For 6 crystals of space group Pbam, we calculated the band gaps with TPSS, running VASP. Here is what came out. For the geometry, we relied on structures relaxed earlier with PBEsol. Unlike the other columns, the mean atomic mass comes straight from the formula rather than from the calculations.

```
crystal    band gap (eV)  mean atomic mass (u)
Ru5Si3             0.000                 73.70
Nb2Pd3Se8          0.488                 87.45
Al4Bi2O9           2.815                 44.66
Na2CdCl4           4.095                 42.88
Mg2SiO4            4.754                 20.10
Na2MgCl4           5.496                 30.30
```

Of the crystals in the table, Na2MgCl4 has the largest band gap, at 5.496 eV, and Ru5Si3 the smallest, at 0.000 eV. Where the band gap is larger, the mean atomic mass is usually lower. A case that breaks the pattern is Nb2Pd3Se8 next to Ru5Si3. Its band gap is larger, 0.488 eV compared with 0.000 eV, and still its mean atomic mass is higher, 87.45 u compared with 73.70 u.